Results for crystals that contain tellurium: elastic constant C12 and elastic constant C33

Scope: 17 crystals that contain tellurium. Quantities: elastic constant C12 and elastic constant C33. Method: PBE, run in SIESTA.

```
crystal      structure  C12 (GPa)  C33 (GPa)
HgCdTe2            R3m      29.56      57.97
HgZnTe2            R3m      28.29      71.55
Ti4TeSe3         P-6m2      60.93     208.75
Li6TeC           P-6m2      87.79      76.48
ZnTe          wurtzite      36.86      92.08
Zn2TeSe          P-4m2      24.04      66.80
ZnSnTeSe          P3m1      25.81      35.23
MgCd2Te3         I-4m2      22.59      47.09
SrLi4Te2Br2     P4/mmm       7.79      36.97
AlAgTe2          I-42d      43.31      64.29
Ga2HgTe4           I-4      15.55      44.01
Mg3Te2Se        P6_3mc      29.49      56.10
Y2MgTe4          P-6m2      39.67      81.00
CdHg4Te5         I-4m2      19.68      48.96
HgZnTe2          P-4m2      27.12      69.57
HgTe          wurtzite      36.83      68.08
ZnPbTeSe          P3m1      27.47      48.73
```

The elastic constant C33 ranges from 35.23 GPa for ZnSnTeSe to 208.75 GPa for Ti4TeSe3. Most crystals with a higher elastic constant C12 also show a higher elastic constant C33. Compare HgCdTe2 and HgZnTe2 (P-4m2). The elastic constant C12 is 29.56 GPa for HgCdTe2 and 27.12 GPa for HgZnTe2 (P-4m2), and the elastic constant C33 is 57.97 GPa for HgCdTe2 and 69.57 GPa for HgZnTe2 (P-4m2). The crystal with the higher elastic constant C12 thus has the lower elastic constant C33, against the tendency.

These calculations do not show whether all of these crystals can be made. Some exist only on paper.